# Calculated volume per atom and minimum direct gap for crystals that contain sodium

The table lists the volume per atom and minimum direct gap of 18 crystals that contain sodium, as calculated with r2SCAN in VASP. Unlike the other values, the mean atomic mass is obtained from the formula alone.

| crystal | structure | volume per atom (Å³) | minimum direct gap (eV) | mean atomic mass (u) |
|---|---|---|---|---|
| Na2PdC2 | P-3m1 | 17.8 | 1.06 | 35 |
| Na4PbO3 | Cc | 17.1 | 2.60 | 43 |
| NaLiSc2Hf4O12 | Pm | 11.7 | 4.63 | 51 |
| KNaNb2O6 | R3 | 12.7 | 2.80 | 34 |
| Na2AlGaTe4 | Pc | 33.8 | 2.21 | 82 |
| Na5Sr2Bi3 | I4/mmm | 34.9 | 0.57 | 92 |
| NaSbS2 | C2/m | 23.3 | 0.56 | 52 |
| CsNa2CuSe2 | P4mm | 31.5 | 0.89 | 67 |
| NaN3 | P4/mmm | 13.2 | 3.07 | 16 |
| NaP3H2O9 | P-1 | 10.1 | 6.47 | 17 |
| NaSiNO | R3m | 16.3 | 0.26 | 20 |
| Na2GeO3 | Cmc2_1 | 13.7 | 4.01 | 28 |
| Na2TaNbO6 | R3 | 11.9 | 3.27 | 42 |
| Na2NbVO6 | Fm-3m | 11.2 | 0.87 | 29 |
| NaYbSe2 | R-3m | 24.5 | 3.41 | 88 |
| Na3CaYSe4 | P-43m | 30.7 | 3.29 | 57 |
| Na3LiI4 | P-43m | 41.1 | 4.50 | 73 |
| NaBiS2 | I4_1/amd | 23.3 | 1.17 | 74 |

The mean atomic mass mostly increases along with the volume per atom. This does not hold for NaSiNO and NaLiSc2Hf4O12. The volume per atom of NaSiNO is larger, 16.3 Å³ against 11.7 Å³, while its mean atomic mass is lower, 20 u against 51 u.

The 8 crystals that contain oxygen have a mean volume per atom of 13.1 Å³, the others one of 27.4 Å³. Among the crystals listed, the volume per atom is largest for Na3LiI4 at 41.1 Å³ and smallest for NaP3H2O9 at 10.1 Å³.